The density, mean nearest-neighbour distance and maximum atomic spin moment of 13 crystals of space group Pnma were calculated with PBE in the unnamed code and are gathered in the table that follows.

```
crystal	density (g/cm³)	mean nearest-neighbour distance (Å)	max. spin moment of an atom (μB)
CrHO2	4.25	1.401	2.3
LiMnAsO4	3.98	1.844	4.1
Fe3C2	7.59	1.961	1.7
FeB	6.97	1.964	1.2
Fe3C	7.89	1.972	1.9
MnB	6.55	1.982	1.8
YCrO3	5.63	2.047	2.4
YTiO3	5.26	2.084	0.6
CoAs	8.25	2.312	0.3
NbCrP	7.14	2.418	1.2
CrAs	6.63	2.473	2.3
MnCuAs	7.29	2.479	3.5
DyRuSi	8.99	2.611	4.8
```

The maximum atomic spin moment ranges from 0.3 μB for CoAs to 4.8 μB for DyRuSi. The maximum atomic spin moment and the density show no clear relation in this table. Separating out the 3 crystals that contain manganese gives a mean maximum atomic spin moment of 3.1 μB for that group and 1.9 μB for the remainder.